Calculated maximum shift of a host atom and outward shift of the neighbours of germanium vacancies

I ran PET-OMAD-S calculations in UPET 0.3.1 for 11 germanium vacancies, and the table below gives the maximum shift of a host atom and outward shift of the neighbours that came out of them.

```
crystal,crystal structure,defect,max. shift of a host atom (Å),mean outward shift of neighbours (Å)
Ru4Si3Ge,R3,"Ge vacancy, cell of 31 atoms",0.13,-0.06
SiGe,Imm2,"Ge vacancy, +1.2% biaxial strain in the (110) plane, cell of 31 atoms",0.53,-0.40
Ge6Te3SeS2,P1,"Ge vacancy (site 5 of 6), cell of 23 atoms",0.48,0.00
SiGe2,I4_1/amd,"Ge vacancy, cell of 29 atoms",0.58,-0.46
SiGe2C,R3m,"Ge vacancy (4-fold site), cell of 27 atoms",0.51,-0.40
SiGe2Pb,R3m,"Ge vacancy (next to 3 Pb and 1 Si), cell of 27 atoms",0.51,-0.42
Ge2SeS,–,"Ge vacancy (next to 2 S and 1 Se), sheet, cell of 31 atoms",0.22,0.19
Ge4TeSe3,R3m,"Ge vacancy (3-fold site), cell of 31 atoms",0.13,0.12
SrGe2,CdI2 type,"Ge vacancy, cell of 26 atoms",0.44,-0.40
GeS,R3m,"Ge vacancy, cell of 31 atoms",0.11,0.04
WSiGe,P4/nmm,"Ge vacancy, cell of 23 atoms",0.18,-0.04
```

The outward shift of the neighbours tends to move opposite to the maximum shift of a host atom, in the sense that crystals whose maximum shift of a host atom is larger mostly have a smaller outward shift of the neighbours. An example that does not follow the pattern is the Ge vacancy in Ge2SeS, whose maximum shift of a host atom of 0.22 Å exceeds the 0.13 Å of the Ge vacancy in Ru4Si3Ge, while the outward shift of the neighbours of the Ge vacancy in Ge2SeS (0.19 Å) is larger than that of the Ge vacancy in Ru4Si3Ge (−0.06 Å). The maximum shift of a host atom ranges from 0.11 Å for the Ge vacancy in GeS up to 0.58 Å for the Ge vacancy in SiGe2.